Data set: band gap and electron affinity of films that contain selenium

We calculate the band gap and electron affinity of 17 films that contain selenium with HSE06, running VASP, and collect the results in this table. Before these calculations, we relax all crystal structures with PBEsol.

```
crystal             crystal structure                   film  band gap (eV)  electron affinity (eV)
ZnBe3Se2S2(11-20)                 R3m                  3.6 Å            4.7                    2.33
Zn3Cd2Se2S3(11-20)                R3m                  4.0 Å            3.5                    3.14
MgCdSeS(11-20)                    R3m                  8.3 Å            3.2                    3.58
Zn2TeSe(11-20)                   P3m1                  6.2 Å            3.0                    3.15
RbLiSe(100)                    P4/nmm                 11.4 Å            2.9                    1.66
GaCuSe2(110)                    I-42d                  3.9 Å            2.8                    3.36
Cd2SeS(11-20)                    P3m1                  8.4 Å            2.7                    3.86
MgZnSe2(10-10)                 P6_3mc                 10.6 Å            2.5                    4.18
Pb2SeS(11-20)                    R-3m                  4.3 Å            2.3                    2.94
CdSe(110)                 zinc blende                 12.9 Å            2.1                    4.14
ZnHgTeSe(11-20)                  P3m1                  8.6 Å            1.9                    4.01
InCuSe2(110)                    I-42d                  8.2 Å            1.6                    4.09
PdSeS(100)                     Pca2_1                  5.8 Å            1.5                    4.52
Hg2SeS(110)                         –  9 Å, S at the surface            1.3                    4.68
Hg2TeSe(010)                   Pmc2_1                  7.7 Å            1.1                    4.25
ZrSe2(100)                     P2_1/c                 19.2 Å            0.9                    5.06
Pb3TeSe2(010)                  P2_1/m                  6.6 Å            0.9                    3.92
```

ZrSe2(100) has the largest electron affinity in the table, at 5.06 eV, and RbLiSe(100) has the smallest, at 1.66 eV. A larger band gap generally goes with a smaller electron affinity in this table. MgCdSeS(11-20) and Pb2SeS(11-20) run against this tendency: MgCdSeS(11-20) has the larger band gap (3.2 eV against 2.3 eV), yet its electron affinity is larger (3.58 eV against 2.94 eV).